Minimum direct gaps in a set of crystals of space group R3

The table below lists minimum direct gaps for 10 crystals of space group R3, calculated with LDA in Quantum ESPRESSO 7.5. All structures had first been relaxed using PBEsol. The mean atomic mass is fixed by the formula and is not an output of the calculations.

| crystal | mean atomic mass (u) | minimum direct gap (eV) |
|---|---|---|
| Y2ScAlO6 | 34.6 | 4.460 |
| Al2SiSnO6 | 29.7 | 2.368 |
| ScAlIn2O6 | 39.8 | 2.945 |
| KLiTa2O6 | 50.4 | 2.818 |
| ZnCdSn2O6 | 51.1 | 1.266 |
| HfAl2SnO6 | 44.7 | 3.005 |
| Sc2AlN3 | 26.5 | 2.074 |
| WGe3Pb3O12 | 64.0 | 3.610 |
| ScAlBi2O6 | 58.6 | 1.801 |
| LaYScAlO6 | 39.6 | 4.491 |

There is no clear link between mean atomic mass and minimum direct gap in this set. ScAlIn2O6 and LaYScAlO6 have nearly the same mean atomic mass (39.8 u and 39.6 u), but their minimum direct gaps differ clearly, 2.945 eV against 4.491 eV.